The formation energy and minimum direct gap given here for 14 crystals that contain bromine are results of LDA calculations carried out with VASP.

```
crystal             formation energy (eV/atom)  minimum direct gap (eV)
Li3BrO (Pm-3m)                          -1.980                      4.3
Ba2Br2O (Ibam)                          -2.788                      3.1
Cs2Ga2Br3F3 (R3m)                       -2.040                      2.7
Cs2Al2Br3F3 (R3m)                       -2.276                      2.7
CsBrF (I4/mmm)                          -2.114                      2.6
Y2BrNF2 (P-6m2)                         -3.026                      2.5
Cs2Tl2Br3F3 (R3m)                       -1.879                      2.0
Cs2MgPbBr6 (Pmm2)                       -1.702                      2.0
MgSn2Br6 (P-31m)                        -1.222                      1.8
Cs2CdPbBr6 (Pmm2)                       -1.503                      1.8
Cs2TiIBrCl4 (I4mm)                      -1.937                      1.1
Tl2IBr (P4/mmm)                         -0.852                      1.1
CsPbI2Br (P4/mmm)                       -1.337                      1.0
In2IBr (Cm)                             -0.749                      0.6
```

Where the minimum direct gap is larger, the formation energy is usually lower. An exception is Li3BrO: its minimum direct gap is larger than that of Y2BrNF2 (4.3 eV against 2.5 eV), yet its formation energy is higher (-1.980 eV/atom against -3.026 eV/atom). In2IBr has the highest formation energy of the table, -0.749 eV/atom, and Y2BrNF2 the lowest, -3.026 eV/atom.